### Table of birefringences for crystals that contain calcium

Calculations with PBEsol in the unnamed code gave the birefringences listed here for 8 crystals that contain calcium. The mean atomic mass followed directly from the chemical formula.

| crystal | birefringence, extraordinary less ordinary index | mean atomic mass (u) |
|---|---|---|
| CaSe (P6_3/mmc) | 0.207 | 59.5 |
| CaPbCl4 (R-3m) | 0.003 | 64.8 |
| RbCaF3 (cubic perovskite) | 0.000 | 36.5 |
| Sr3CaO4 (Pm-3m) | 0.000 | 45.9 |
| SrCa3O4 (Pm-3m) | 0.000 | 34.0 |
| Ca2SiGeO6 (Fm-3m) | 0.000 | 27.7 |
| CaLa2SiO6 (R-3) | -0.060 | 44.2 |
| CaC2 (P4_2/mnm) | -0.071 | 21.4 |

Crystals with a higher birefringence mostly had a higher mean atomic mass as well. One exception was Ca2SiGeO6: its birefringence was higher than that of CaLa2SiO6 (0.000 against -0.060), yet its mean atomic mass was lower (27.7 u against 44.2 u). Of all entries, the birefringence was highest for CaSe (0.207) and lowest for CaC2 (-0.071).